Crystals that contain tungsten compared by elastic constant C11, formation energy and product of resistivity and mean free path

Calculations with PBE in VASP give the elastic constant C11, formation energy and product of resistivity and mean free path of the 16 crystals that contain tungsten collected in the table.

| crystal | structure | C11 (GPa) | formation energy (eV/atom) | resistivity × mean free path (×10⁻¹⁶ Ω m²) |
|---|---|---|---|---|
| WN | WC type | 640.7 | -0.08 | 5.28 |
| ZrWC2 | P-6m2 | 526.0 | -0.43 | 25.77 |
| TiWC | P3m1 | 447.6 | -0.50 | 46.55 |
| TaW2 | I4/mmm | 446.9 | -0.11 | 10.10 |
| NbWMo2 | Heusler | 444.9 | -0.11 | 7.31 |
| WSi2 | I4/mmm | 422.1 | -0.34 | 49.15 |
| ZrWN | P3m1 | 397.6 | -0.63 | 13.53 |
| PtW3 | Cu3Au type | 386.1 | 0.00 | 6.28 |
| ZrWC | P3m1 | 379.4 | -0.38 | 44.81 |
| RuWMo2 | Heusler | 362.2 | 0.19 | 5.10 |
| WSiGe | I4mm | 358.7 | -0.10 | 43.59 |
| TaW | CsCl type | 358.3 | -0.09 | 6.24 |
| TiW2 | I4/mmm | 329.8 | -0.04 | 6.89 |
| NbAlW2 | Heusler | 222.3 | 0.14 | 7.33 |
| TaAlWMo | F-43m | 216.6 | 0.07 | 6.98 |
| AlCuWMo | F-43m | 206.7 | 0.17 | 9.83 |

Of all the crystals listed, WN has the highest elastic constant C11 (640.7 GPa) and AlCuWMo the lowest (206.7 GPa). There is a tendency for formation energy and elastic constant C11 to run in opposite directions: a higher formation energy generally comes with a lower elastic constant C11.

Compare WN with ZrWN. The formation energy of WN is -0.08 eV/atom, that of ZrWN -0.63 eV/atom, and yet the elastic constant C11 of WN (640.7 GPa) is higher than that of ZrWN (397.6 GPa). Among the crystals listed, 3 contain aluminium. Their elastic constant C11 averages 215.2 GPa, compared with 423.1 GPa for the others.